## Crystals of space group P4/mmm: band gaps

For 7 crystals of space group P4/mmm we calculated the band gaps with TASK in GPAW. The values are set out in the following table. The crystal structures were relaxed beforehand with PBEsol. Mean atomic masses are taken from the formulae rather than from the calculations. It should be borne in mind that some of these crystals exist only on paper, and the calculations do not establish whether all of them can be made.

```json
[
  {"crystal": "Zr2SnPbO6", "mean atomic mass (u)": 60, "band gap (eV)": 3.26},
  {"crystal": "Hf2SnPbO6", "mean atomic mass (u)": 78, "band gap (eV)": 3.29},
  {"crystal": "Sr2HfTiO6", "mean atomic mass (u)": 50, "band gap (eV)": 2.69},
  {"crystal": "BaSrTi2O6", "mean atomic mass (u)": 42, "band gap (eV)": 2.63},
  {"crystal": "Ba2HfTiO6", "mean atomic mass (u)": 60, "band gap (eV)": 2.63},
  {"crystal": "ZrSnPb2O6", "mean atomic mass (u)": 72, "band gap (eV)": 3.75},
  {"crystal": "HfPbSO2", "mean atomic mass (u)": 90, "band gap (eV)": 2.40}
]
```

The largest band gap belongs to ZrSnPb2O6 (3.75 eV) and the smallest to HfPbSO2 (2.40 eV). In this table there is no clear relationship between band gap and mean atomic mass. Splitting the table, the 3 crystals that contain tin give a mean band gap of 3.43 eV and the others 2.59 eV.